The mean nearest-neighbour distance and density shown below were not measured but calculated, with LDA in CP2K, for 9 crystals of space group R3m. The mean atomic mass is listed only for comparison, since it can be found from the formula without any calculation.

```
crystal    mean nearest-neighbour distance (Å)  density (g/cm³)  mean atomic mass (u)
Si2GeSn2                                2.4997              4.8                 73.24
SiSn3C6                                 1.8489              5.9                 45.63
YSbTeSe                                 2.9025              6.2                104.31
ZnCdSe2                                 2.4697              5.7                 83.93
Bi7Sb                                   3.0033              9.8                198.08
InPO3                                   1.6692              5.7                 38.76
Ga4InSbP4                               2.3833              4.8                 63.94
In2SbAs                                 2.6657              5.8                106.58
ScAlN2                                  1.9308              3.5                 24.99
```

Of all the crystals listed, Bi7Sb has the largest mean nearest-neighbour distance (3.0033 Å) and InPO3 the smallest (1.6692 Å). As a rule of thumb for this table, a larger mean nearest-neighbour distance mostly comes with a higher mean atomic mass, even if not every pair of crystals follows it. The comparison of Si2GeSn2 with ZnCdSe2 goes against the trend. Although Si2GeSn2 has the larger mean nearest-neighbour distance of the two, 2.4997 Å rather than 2.4697 Å, its mean atomic mass is lower: 73.24 u against 83.93 u.

Keep in mind that LDA tends to underestimate volumes a little, which makes the densities come out slightly too high.